## Table of mean nearest-neighbour distance, maximum atomic spin moment, density of states near the Fermi level and density for crystals of three elements

The table lists the mean nearest-neighbour distance, maximum atomic spin moment, density of states near the Fermi level and density of 15 crystals of three elements. All values were calculated with PBE in the unnamed plane-wave code.

| crystal | mean nearest-neighbour distance (Å) | max. spin moment of an atom (μB) | DOS within 0.2 eV of the Fermi level (states/eV per atom) | density (g/cm³) |
|---|---|---|---|---|
| Mn2AlB2 (Cmmm) | 2.0065 | 0.393 | 0.50 | 5.8 |
| Fe2Ni5Pt (Pmmm) | 2.5185 | 2.985 | 0.80 | 10.5 |
| CrNiTe2 (P-3m1) | 2.7155 | 2.945 | 0.70 | 7.6 |
| TiAl2Co (Heusler) | 2.6255 | 0.651 | 0.96 | 4.8 |
| FeCo2Pd (P4mm) | 2.5055 | 2.830 | 0.85 | 9.4 |
| CrFeAs (P-62m) | 2.3905 | 2.386 | 0.92 | 7.8 |
| VWN2 (P4/mmm) | 2.1161 | 0.794 | 0.73 | 11.3 |
| FeCoPd2 (F-43m) | 2.6190 | 3.060 | 1.04 | 9.8 |
| Ni8CN (Fm-3m) | 2.0192 | 0.689 | 1.59 | 7.9 |
| CrCo2Si (Heusler) | 2.4397 | 1.935 | 0.55 | 7.4 |
| CrCoAs (P-62m) | 2.3991 | 2.508 | 1.01 | 7.9 |
| MnNi2Ge (Heusler) | 2.5142 | 3.356 | 0.67 | 8.3 |
| CoNiGe2 (Pmm2) | 2.4019 | 0.461 | 0.47 | 8.3 |
| CoPtSi (P3m1) | 2.3373 | 0.756 | 0.63 | 11.7 |
| Ag2Ir3Ru5 (Cmmm) | 2.6890 | 0.552 | 1.27 | 14.6 |

No clear connection between the mean nearest-neighbour distance and the density of states near the Fermi level appeared in these data.